Crystals that contain aluminium: mean nearest-neighbour distance, Poisson's ratio, transverse speed of sound and longitudinal speed of sound

This table contains 13 crystals that contain aluminium. Their mean nearest-neighbour distance, Poisson's ratio, transverse speed of sound and longitudinal speed of sound were not taken from experiment but calculated with MACE-MPA-0 in MACE.

| crystal | structure | mean nearest-neighbour distance (Å) | Poisson's ratio | transverse speed of sound (km/s) | longitudinal speed of sound (km/s) |
|---|---|---|---|---|---|
| Al9CuAgIr | P4mm | 2.72 | 0.4211 | 1.77 | 4.799 |
| AlAg6As | Pmm2 | 2.88 | 0.3905 | 1.49 | 3.506 |
| Al4CuAu | Cccm | 2.62 | 0.3719 | 2.22 | 4.909 |
| Al4CoCu | C2/m | 2.58 | 0.3554 | 2.91 | 6.143 |
| Al2NiAg | R3m | 2.59 | 0.3503 | 2.37 | 4.947 |
| Al2CuPt | P2_1 | 2.55 | 0.3468 | 2.40 | 4.954 |
| TiAl4Mo | Amm2 | 2.67 | 0.3138 | 3.63 | 6.974 |
| AlB5O | C2/m | 1.64 | 0.3061 | 5.56 | 10.519 |
| AlCdCoRu | P4mm | 2.58 | 0.3044 | 2.54 | 4.795 |
| AlInO3 | R32 | 1.99 | 0.2989 | 3.86 | 7.199 |
| Al4SiSnO10 | Amm2 | 1.84 | 0.2965 | 4.70 | 8.745 |
| VMn2Al | P4_2/mmc | 2.51 | 0.2453 | 4.10 | 7.056 |
| Al6Co2RhRu3 | P2/m | 2.53 | 0.2388 | 4.04 | 6.893 |

In general, a higher transverse speed of sound goes with a higher longitudinal speed of sound in this table, although the relation does not hold for every pair. One deviation is found for AlCdCoRu and Al4CuAu. The transverse speed of sound is 2.54 km/s for AlCdCoRu and 2.22 km/s for Al4CuAu, while the longitudinal speed of sound is 4.795 km/s and 4.909 km/s, so the longitudinal speed of sound of AlCdCoRu is lower despite its higher transverse speed of sound.